Crystals of space group P2_1/c: minimum direct gap and formation energy

For 6 crystals of space group P2_1/c, the minimum direct gap and formation energy were calculated with r2SCAN+D3(BJ), using the unnamed code. The results are collected in the table that follows.

| crystal | minimum direct gap (eV) | formation energy (eV/atom) |
|---|---|---|
| C5Br4 | 2.08 | 0.1095 |
| C5Cl4 | 2.32 | -0.0830 |
| AuO | 0.69 | -0.0951 |
| H2C4NO | 3.32 | -0.1640 |
| C5F4 | 3.26 | -0.8513 |
| Na2Be2O3 | 5.28 | -2.3627 |

Of all the entries, C5Br4 shows the highest formation energy and Na2Be2O3 the lowest: 0.1095 eV/atom against -2.3627 eV/atom. Broadly speaking, formation energy and minimum direct gap move in opposite directions in this table. The trend fails for C5Br4 against AuO: C5Br4 leads in formation energy (0.1095 eV/atom against -0.0951 eV/atom), but its minimum direct gap is larger (2.08 eV against 0.69 eV).